The table lists Fermi velocity, longitudinal speed of sound and elastic constant C11 for 6 crystals that contain cobalt, calculated with PBEsol in Quantum ESPRESSO.

```
crystal      structure  mean Fermi velocity (×10⁵ m/s)  longitudinal speed of sound (km/s)  C11 (GPa)
Co2P      antifluorite                             5.0                                7.44        476
CoS          rock salt                             4.1                                6.17        326
CoCu            P4/nmm                             3.1                                5.70        326
ZnCoRuGe         F-43m                             5.5                                5.71        320
Ga2CoRu         P4/mmm                             3.6                                5.87        309
NbCoSb    half-Heusler                             2.1                                5.46        293
```

The Fermi velocity is mostly higher where the longitudinal speed of sound is higher. Against this tendency, the longitudinal speed of sound of CoS exceeds that of ZnCoRuGe (6.17 km/s against 5.71 km/s), while its Fermi velocity is lower: 4.1 ×10⁵ m/s against 5.5 ×10⁵ m/s.